**Crystals that contain ruthenium: densities of states near the Fermi level**

For 9 crystals that contain ruthenium, we calculated densities of states near the Fermi level with revTPSS, using VASP. The results are given in the following table. These calculations start from structures that had previously been relaxed with PBEsol. The mean atomic mass requires no calculation of the crystal. It is obtained from the formula alone.

```
crystal	DOS within 0.2 eV of the Fermi level (states/eV per atom)	mean atomic mass (u)
NiAgRu6 (P-6m2)	1.506	97
ZrRu3N4 (Cmmm)	0.853	56
CoRuB2 (P2_1/m)	0.849	45
VRuN (P4/nmm)	0.763	55
RuPbP2 (R3m)	0.654	93
BaSrRu2O6 (Amm2)	0.599	52
Zr2VRu3Si3 (Amm2)	0.588	69
LaRu2P2 (I4/mmm)	0.470	81
RuPbO3 (cubic perovskite)	0.406	71
```

Of all entries, RuPbO3 shows the lowest density of states near the Fermi level, 0.406 states/eV per atom, and NiAgRu6 the highest, 1.506 states/eV per atom. The density of states near the Fermi level does not follow the mean atomic mass in any evident way for this set of crystals.